**Computed substitution energy, distance to the site's neighbours and density of states near the Fermi level for point defects in crystals that contain tantalum**

We calculated the substitution energy, distance to the site's neighbours and density of states near the Fermi level of 9 point defects in crystals that contain tantalum with PBEsol in the unnamed code. The results are collected in the table.

```
crystal    crystal structure                      defect  substitution energy (eV)  mean distance to neighbours (Å)  DOS within 0.4 eV of the Fermi level (states/eV per atom)
Ta2GaC              P6_3/mmc  Sn-doped, cell of 32 atoms                     0.626                            2.981                                                       0.37
Ta                       bcc  Ba-doped, cell of 32 atoms                     4.125                            2.946                                                       1.23
Ta5Si3                I4/mcm  In-doped, cell of 32 atoms                     2.045                            2.842                                                       0.34
TaNb3Al12               P2/m  Ga-doped, cell of 32 atoms                     0.000                            2.814                                                       0.17
TaSi4C5                 P3m1  Bi-doped, cell of 40 atoms                     3.986                            2.392                                                       0.18
TaB2                  P6/mmm   V-doped, cell of 24 atoms                    -0.185                            2.384                                                       0.32
Ta2CN                 Cmc2_1   B-doped, cell of 32 atoms                     3.670                            2.266                                                       0.58
TaC                rock salt  Ir-doped, cell of 32 atoms                     4.550                            2.208                                                       0.35
Ta2Nb4C3                  Cm   W-doped, cell of 27 atoms                     0.479                            2.140                                                       0.41
```

Sn-doped Ta2GaC shows the largest distance to the site's neighbours in the table, 2.981 Å, while W-doped Ta2Nb4C3 shows the smallest, 2.140 Å. The distance to the site's neighbours does not follow the density of states near the Fermi level in any clear way here. A mean distance to the site's neighbours of 2.397 Å is found for the 5 crystals that contain carbon, against 2.747 Å for the remaining ones. All defects are treated as neutral. Their energies are given for atoms exchanged with the pure elements.